The formation energy, band gap and density of 7 crystals of space group Cm were calculated with PBE+D3(BJ), using the unnamed code, and are collected in the table.

```json
[
  {"crystal": "Re3MoTe3Se2S3", "formation energy (eV/atom)": -0.29, "band gap (eV)": 0.0, "density (g/cm³)": 8.81},
  {"crystal": "TaSnTe2Se2", "formation energy (eV/atom)": -0.33, "band gap (eV)": 0.0, "density (g/cm³)": 7.69},
  {"crystal": "Bi2As2Te3Se3", "formation energy (eV/atom)": -0.10, "band gap (eV)": 0.0, "density (g/cm³)": 7.01},
  {"crystal": "In6TeSe2S3", "formation energy (eV/atom)": -0.49, "band gap (eV)": 0.4, "density (g/cm³)": 5.14},
  {"crystal": "Ga6TeSe2S3", "formation energy (eV/atom)": -0.58, "band gap (eV)": 1.0, "density (g/cm³)": 4.62},
  {"crystal": "P2SeS2", "formation energy (eV/atom)": -0.09, "band gap (eV)": 0.0, "density (g/cm³)": 3.51},
  {"crystal": "Al6TeSe2S3", "formation energy (eV/atom)": -0.70, "band gap (eV)": 1.2, "density (g/cm³)": 3.14}
]
```

Crystals with a higher density tend to have a smaller band gap. The tendency does not hold for In6TeSe2S3 relative to P2SeS2: with 5.14 g/cm³ against 3.51 g/cm³, In6TeSe2S3 has the higher density, but its band gap of 0.4 eV is larger than that of P2SeS2, 0.0 eV. The lowest density in the table is that of Al6TeSe2S3 (3.14 g/cm³), and the highest density is that of Re3MoTe3Se2S3 (8.81 g/cm³). The density increases monotonically along Al6TeSe2S3 3.14 g/cm³, Ga6TeSe2S3 4.62 g/cm³, In6TeSe2S3 5.14 g/cm³, a series in which a single element is replaced by the next one down its group.

PBE+D3(BJ) usually underestimates band gaps relative to measurement. These calculations do not settle whether all the crystals considered can be made, and several exist only on paper.